We calculated the minimum direct gap, ionisation energy and electron affinity of 12 films that contain aluminium with LDA, using CP2K, and the results are given below. Before these calculations, the crystal structures were relaxed with r2SCAN.

| crystal | crystal structure | film | minimum direct gap (eV) | ionisation energy (eV) | electron affinity (eV) |
|---|---|---|---|---|---|
| AlN(110) | zinc blende | 9.3 Å | 3.0 | 5.821 | 3.13 |
| Al2AsN(010) | Cm | 3.6 Å | 2.4 | 5.641 | 3.26 |
| AlGa2In2P5(11-20) | R3m | 4.0 Å | 2.0 | 5.814 | 3.93 |
| GaAlP2(11-20) | P3m1 | 9.6 Å | 1.7 | 5.744 | 4.11 |
| AlInO3(11-20) | R3m | 11.4 Å | 1.5 | 6.716 | 5.19 |
| AlInP2(100) | P-4m2 | 14.0 Å | 1.4 | 5.437 | 4.53 |
| Al2InBP4(11-20) | P3m1 | 7.5 Å | 1.4 | 5.439 | 4.13 |
| Al2In2BP5(010) | Cm | 7.7 Å | 1.3 | 5.602 | 4.40 |
| AlGa3PN3(010) | Cm | 8.3 Å | 1.2 | 5.303 | 4.11 |
| Al2Ga3InSb6(010) | Cm | 13.1 Å | 0.7 | 4.752 | 4.15 |
| Sc4AlInN6(010) | C2/m | 14.0 Å | 0.5 | 3.794 | 3.25 |
| AlInBSb3(010) | Cm | 6.2 Å | 0.4 | 4.970 | 4.80 |

As a tendency, crystals with a larger minimum direct gap also showed a higher ionisation energy. One exception was Al2AsN(010): its minimum direct gap was larger than that of AlInO3(11-20) (2.4 eV against 1.5 eV), yet its ionisation energy was lower (5.641 eV against 6.716 eV). The mean minimum direct gap was 1.1 eV for the 8 crystals that contain indium, against 2.1 eV for the rest.